The table below lists the effective hole mass, volume per atom and minimum direct gap of 12 crystals of three elements, which we calculate with PBEsol in VASP 6.6.1.

```
crystal	structure	hole mass (mₑ)	volume per atom (Å³)	minimum direct gap (eV)
Al2CdTe4	P-42m	0.6	31.72	1.5
Zn6Te5Se	Cm	0.2	26.96	1.0
ZrSiSe4	I4_1/amd	0.8	24.46	0.9
WMoS6	P2_1	1.0	24.45	1.1
SrAg2S2	P-3m1	0.3	21.28	0.7
HfPbN2	P4/nmm	0.2	15.78	0.6
Ca2PbO4	Pbam	1.8	13.71	1.8
Ti3SiC4	P-43m	1.2	12.26	0.6
TiHgO3	R-3c	3.5	11.37	1.4
NbVO5	Cc	2.7	11.16	2.1
Li4ZrO4	Cmcm	2.1	10.59	4.6
Si5PbN8	F-43m	1.0	9.34	2.4
```

The table shows a tendency for volume per atom to fall where effective hole mass rises. One departure is seen for ZrSiSe4, whose effective hole mass of 0.8 mₑ is larger than the 0.2 mₑ of HfPbN2, while its volume per atom of 24.46 Å³ is larger than the 15.78 Å³ of HfPbN2. The tendency also fails for TiHgO3 and Si5PbN8. TiHgO3 reaches a larger effective hole mass than Si5PbN8, 3.5 mₑ against 1.0 mₑ, and still ends up with a larger volume per atom: 11.37 Å³ compared with 9.34 Å³.